For 9 crystals with the rock-salt structure, the mean nearest-neighbour distance, minimum direct gap and density below were calculated with vdW-DF-C09 in SIESTA 5.4.2. Mean atomic masses are taken from the formula and were not calculated.

| crystal | mean nearest-neighbour distance (Å) | mean atomic mass (u) | minimum direct gap (eV) | density (g/cm³) |
|---|---|---|---|---|
| LiCl | 2.551 | 21.2 | 6.507 | 2.1 |
| RbF | 2.794 | 52.2 | 5.873 | 4.0 |
| NaCl | 2.805 | 29.2 | 5.225 | 2.2 |
| CsCl | 3.419 | 84.2 | 5.089 | 3.5 |
| MgO | 2.120 | 20.2 | 4.500 | 3.5 |
| KH | 2.803 | 20.1 | 3.362 | 1.5 |
| AgCl | 2.736 | 71.7 | 3.249 | 5.8 |
| BaSe | 3.283 | 108.2 | 2.432 | 5.1 |
| TlCl | 3.171 | 119.9 | 2.228 | 6.2 |

Crystals with a higher mean atomic mass mostly have a larger mean nearest-neighbour distance. One exception: LiCl has a higher mean atomic mass than KH (21.2 u against 20.1 u), while its mean nearest-neighbour distance is smaller (2.551 Å against 2.803 Å). The mean nearest-neighbour distance is largest for CsCl (3.419 Å) and smallest for MgO (2.120 Å).